# Table of defect formation energy and maximum shift of a host atom for point defects in crystals that contain tantalum

Calculated values of defect formation energy and maximum shift of a host atom for 10 point defects in crystals that contain tantalum follow. All runs used SevenNet-0 in SevenNet 0.13.0.

```
crystal     crystal structure                                                                      defect  defect formation energy (eV)  max. shift of a host atom (Å)
TaN                   WC type  B interstitial, −2.4% biaxial strain in the (0001) plane, cell of 37 atoms                           2.5                           0.12
TaNbRu6                P4/mmm                                                Ta vacancy, cell of 31 atoms                           3.7                           0.11
TaTeS                   F-43m                                           Ta interstitial, cell of 25 atoms                          -0.3                           0.24
TaNb2BiO10               Amm2                           Ta-on-Nb antisite (site 2 of 2), cell of 28 atoms                          -1.1                           0.03
TaNbP2                   Imm2                  Nb-on-P antisite (next to 2 Nb and 4 Ta), cell of 36 atoms                           3.8                           0.26
LuYTa2O8                   C2                                            Y interstitial, cell of 25 atoms                           3.8                           0.42
Ta2N                    P-31m                                            H interstitial, cell of 28 atoms                           0.6                           0.05
TaNb6P7                 P-6m2                                   P vacancy (site 1 of 4), cell of 41 atoms                           2.8                           0.04
Ta                        bcc                                           Ta interstitial, cell of 33 atoms                           5.2                           0.66
LaYTa2O8                   P2                                            Y interstitial, cell of 25 atoms                           3.0                           0.47
```

The Ta interstitial in Ta has the highest defect formation energy in the table (5.2 eV), and the Ta-on-Nb antisite in TaNb2BiO10 has the lowest (-1.1 eV). Where the maximum shift of a host atom is larger, the defect formation energy is mostly higher as well. The Ta interstitial in TaTeS runs against this: its maximum shift of a host atom is larger than that of the P vacancy in TaNb6P7 (0.24 Å against 0.04 Å), but its defect formation energy is lower (-0.3 eV against 2.8 eV). Each defect is neutral, and its energy assumes that atoms are exchanged with the pure elements.